Results: density, mean nearest-neighbour distance and formation energy of crystals that contain tantalum

For 13 crystals that contain tantalum, the density, mean nearest-neighbour distance and formation energy were computed with LDA using SIESTA, and the results are collected in the following table. The mean atomic mass listed for each crystal is fixed by its formula rather than computed.

| crystal | density (g/cm³) | mean atomic mass (u) | mean nearest-neighbour distance (Å) | formation energy (eV/atom) |
|---|---|---|---|---|
| TaAl5 (R-3c) | 5.61 | 52.64 | 2.71 | -0.199 |
| TiTaAlC (P6_3mc) | 8.20 | 66.95 | 2.28 | -0.742 |
| Ta3Al4Ni2 (C222) | 9.65 | 85.35 | 2.52 | -0.032 |
| Ta3NbV2N6 (P3) | 10.94 | 68.47 | 2.01 | -1.763 |
| TaAl5 (P-3m1) | 5.44 | 52.64 | 2.80 | -0.008 |
| KLiTa2O6 (R3) | 7.11 | 50.39 | 2.01 | -3.101 |
| TaN (P-62m) | 14.70 | 97.48 | 2.06 | -1.810 |
| TiTa2Co9 (R3m) | 11.79 | 78.35 | 2.43 | -0.351 |
| Hf2Ti2TaN5 (R3m) | 11.46 | 70.37 | 2.16 | -2.235 |
| TaSiSnC (P3m1) | 8.80 | 84.94 | 2.25 | 0.539 |
| Ti2Ta2CN3 (Cm) | 9.17 | 63.96 | 2.04 | -1.576 |
| ZrTi2TaSi8 (Pmm2) | 5.70 | 49.38 | 2.50 | -0.633 |
| TaVS5 (Pm) | 4.83 | 56.03 | 2.27 | -0.830 |

Of the crystals listed, TaSiSnC has the highest formation energy, 0.539 eV/atom, and KLiTa2O6 has the lowest formation energy, -3.101 eV/atom. In general, the formation energy is higher where the mean nearest-neighbour distance is larger. A counterexample is ZrTi2TaSi8, whose mean nearest-neighbour distance (2.50 Å) is larger than that of TaSiSnC (2.25 Å) but whose formation energy (-0.633 eV/atom) is lower than the value for TaSiSnC (0.539 eV/atom). A mean formation energy of -1.846 eV/atom is obtained for the 4 crystals that contain nitrogen, compared with -0.595 eV/atom for the others. For KLiTa2O6 and Ti2Ta2CN3, the mean nearest-neighbour distances agree closely (2.01 Å and 2.04 Å), while the formation energy is -3.101 eV/atom for the first and -1.576 eV/atom for the second.